The band gaps of 13 crystals of three elements were calculated with PBE+D4 in CP2K 2026.2, and the results are collected in the following table. The crystal structures used here had been relaxed beforehand with another method, PBEsol. Only the mean atomic mass does not stem from the calculations, since the formula already determines it.

| crystal | mean atomic mass (u) | band gap (eV) |
|---|---|---|
| Al4BSb5 (Imm2) | 72.8 | 0.42 |
| Mg6AgAu (I4/mmm) | 56.3 | 0.00 |
| MgCuO2 (Amm2) | 30.0 | 0.00 |
| Cd3Hg2Te5 (I-4m2) | 137.6 | 0.24 |
| CsCuBr3 (C222_1) | 87.2 | 0.28 |
| MgZn3S4 (Pmc2_1) | 43.6 | 2.41 |
| Mg6AgAu (P4/mmm) | 56.3 | 0.00 |
| CuAgCl2 (P3m1) | 60.6 | 0.31 |
| Mg2HgTe3 (P3m1) | 105.3 | 0.62 |
| CsCuCl3 (C222_1) | 60.6 | 0.37 |
| ZnCdTe2 (I-42d) | 108.2 | 0.95 |
| Ca2GaSb (Amm2) | 67.9 | 0.00 |
| CuAg2Sb (Pmn2_1) | 100.3 | 0.00 |

In this set of crystals, knowing the band gap tells us little about the mean atomic mass.